# Calculated minimum optical phonon frequency and elastic constant C33 of crystals that contain silver

Ran 16 crystals that contain silver in the unnamed plane-wave code with PBEsol. The table lists the resulting minimum optical phonon frequency and elastic constant C33.

```
crystal,structure,min. optical phonon at Γ (cm⁻¹),C33 (GPa)
Ga2AgAuO4,P-6m2,43.08,445
In2AgAuO4,P-6m2,31.42,325
Cu3AgPt2,P3m1,39.11,306
CuAg2Ru,P3m1,57.16,259
TiAg3,P6_3/mmc,70.97,221
Ti2CuAg,P4mm,153.97,182
Cu2AgPt,P4mm,100.82,181
CdAg2SiS4,I-42m,36.93,86
Zn2AlAgSe4,I-42m,44.41,82
In2Ag2SnSb,P-4m2,39.55,78
Ba2Ag2AsP,P-6m2,68.69,72
In3AgAs2Se2,P-4m2,29.94,70
Mg2InAgS4,I-42m,57.70,69
KNa2AgO2,I4mm,85.02,61
TlAgHg2Te4,I-42m,23.82,52
Rb5AgTe3,P-62m,13.05,17
```

Checked minimum optical phonon frequency against elastic constant C33. No clear relation in this set. Cu3AgPt2 and In2Ag2SnSb barely differ in minimum optical phonon frequency (39.11 cm⁻¹, 39.55 cm⁻¹). In elastic constant C33 they are well apart (306 GPa, 78 GPa). Split the table. The 3 crystals that contain oxygen have a mean elastic constant C33 of 277 GPa. The remaining ones have 129 GPa.